Single layers: mean nearest-neighbour distance, ionisation energy, electron affinity and band gap

The table holds calculated mean nearest-neighbour distance, ionisation energy, electron affinity and band gap. It covers 11 single layers. The method is revPBE+D3(BJ), and the program is VASP 6.6.1.

| crystal | mean nearest-neighbour distance (Å) | ionisation energy (eV) | electron affinity (eV) | band gap (eV) |
|---|---|---|---|---|
| GaSe | 2.46 | 5.767 | 3.6 | 2.18 |
| AlN | 1.80 | 5.202 | 2.2 | 2.95 |
| BiSbTeSe2 | 2.89 | 5.427 | 4.4 | 0.99 |
| Sb2PICl2 | 2.66 | 4.886 | 3.8 | 1.04 |
| BN | 1.45 | 5.715 | 1.1 | 4.62 |
| Sb2TeSe2 | 2.86 | 5.277 | 4.3 | 0.93 |
| Bi2PICl2 | 2.74 | 4.993 | 3.8 | 1.24 |
| AlB2N3 | 1.52 | 5.320 | 1.5 | 3.81 |
| Al2BN3 | 1.58 | 5.201 | 1.9 | 3.26 |
| PbI2 | 3.24 | 6.231 | 3.5 | 2.71 |
| Si2CO2 | 1.72 | 7.063 | 4.3 | 2.75 |

A larger mean nearest-neighbour distance tends to go with a smaller band gap. PbI2 and Sb2PICl2 are one exception to this. The mean nearest-neighbour distance of PbI2 is larger (3.24 Å against 2.66 Å). Its band gap is larger (2.71 eV against 1.04 eV). The mean nearest-neighbour distance ranges from 1.45 Å for BN to 3.24 Å for PbI2.